For 8 point defects in crystals that contain gallium, the gap between filled and empty levels and defect formation energy were calculated with PBEsol, using VASP. The results are gathered in the table below.

```
crystal     crystal structure                                             defect  gap between filled and empty levels (eV)  defect formation energy (eV)
AlGaIn2O6                  Cm  Al-on-In antisite (7-fold site), cell of 30 atoms                                     1.688                        -3.268
AlGaIn2N4                 I-4  Ga-on-In antisite (site 1 of 2), cell of 32 atoms                                     1.012                        -0.879
AlGa5As4P2                 Pm   P-on-As antisite (site 3 of 4), cell of 24 atoms                                     0.972                        -0.201
Al5GaSb6                   Pm  Ga-on-Al antisite (site 3 of 5), cell of 24 atoms                                     0.593                         0.001
Al2Ga4AsP5               Pmm2          P vacancy (site 1 of 5), cell of 47 atoms                                     0.000                         3.470
Al4GaSb5                  R3m                  Ga interstitial, cell of 41 atoms                                     0.000                         1.453
BaLi3GaTe4              P-43m                       Li vacancy, cell of 35 atoms                                     0.000                         1.041
Ga2SbAs                 P-4m2                As-on-Ga antisite, cell of 32 atoms                                     0.000                         1.487
```

Crystals with a larger gap between filled and empty levels tend to have a lower defect formation energy. All defects here carry no charge. Their energies are given for atoms exchanged with the pure elements.